## Calculated ionisation energy and electron affinity for films that contain nitrogen

This page collects the calculated ionisation energy and electron affinity of 10 films that contain nitrogen, obtained with LDA in SIESTA.

\begin{tabular}{lrrrr}
\hline
crystal & crystal structure & film & ionisation energy (eV) & electron affinity (eV) \\
\hline
B3PN2(100) & Imm2 & 4.1 Å & 6.07 & 6.01 \\
TaNO(001) & P2\_1/c & 10.1 Å & 7.09 & 5.40 \\
Al2Ga4As3N3(11-20) & – & 8 Å, N at the surface & 4.95 & 4.85 \\
Si3N4(0001) & P6\_3/m & 4.4 Å & 6.00 & 4.81 \\
InAlN2(110) & I-42d & 6.6 Å & 5.44 & 4.31 \\
Sc2InN3(100) & C2/m & 9.5 Å & 4.24 & 4.10 \\
ScInN2(110) & P4/mmm & 11.5 Å & 4.00 & 3.87 \\
GaAlN2(11-20) & P3m1 & 6.2 Å & 6.04 & 3.64 \\
Al4PN3(11-20) & P3m1 & 8.2 Å & 4.56 & 3.58 \\
Sc2AlN3(001) & Cmcm & 6.5 Å & 3.71 & 3.11 \\
\hline
\end{tabular}

At 7.09 eV, the ionisation energy of TaNO(001) is the highest in the table. At 3.71 eV, that of Sc2AlN3(001) is the lowest. Ionisation energy and electron affinity mostly rise together: a higher ionisation energy usually means a larger electron affinity. Not all crystals follow this. GaAlN2(11-20) has a higher ionisation energy than Al2Ga4As3N3(11-20) (6.04 eV against 4.95 eV) but a smaller electron affinity (3.64 eV against 4.85 eV). With 6.07 eV and 6.04 eV, B3PN2(100) and GaAlN2(11-20) are close in ionisation energy, while their electron affinity is clearly apart (6.01 eV and 3.64 eV). The ionisation energy averages 3.98 eV among the 3 crystals that contain scandium and 5.74 eV among the rest.